# The electron affinity and ionisation energy of films with (11-20) faces

Below you will find 9 films with (11-20) faces, each with its electron affinity and ionisation energy. These numbers were calculated, not measured: the method is r2SCAN+D3(BJ), and the program is the unnamed code.

```
crystal	crystal structure	film	electron affinity (eV)	ionisation energy (eV)
Li5NCl2(11-20)	R-3m	5.4 Å	1.220	3.2
KYS2(11-20)	R-3m	8.1 Å	2.025	4.9
ScAlO3(11-20)	R3c	5.1 Å	2.550	6.7
AlN(11-20)	P6_3/mmc	5.0 Å	2.642	5.2
MgTiO3(11-20)	R3c	5.1 Å	3.227	7.0
Zn2BeTeSe2(11-20)	P3m1	9.9 Å	3.313	5.8
MgZn2N2(11-20)	P-3m1	6.6 Å	3.568	4.6
ZnGeO3(11-20)	R-3	5.0 Å	4.657	7.3
LiSbO3(11-20)	R-3	5.2 Å	4.702	7.3
```

As a general tendency, the electron affinity is larger where the ionisation energy is higher. ScAlO3(11-20) and MgZn2N2(11-20) go against this. With 6.7 eV, ScAlO3(11-20) has the higher ionisation energy (for MgZn2N2(11-20) it is 4.6 eV), but the electron affinity of ScAlO3(11-20), 2.550 eV, is smaller than that of MgZn2N2(11-20), 3.568 eV. The crystals that contain oxygen, 4 in all, have a mean electron affinity of 3.784 eV, while the other crystals have a mean of 2.554 eV. The electron affinity runs from 1.220 eV for Li5NCl2(11-20) up to 4.702 eV for LiSbO3(11-20).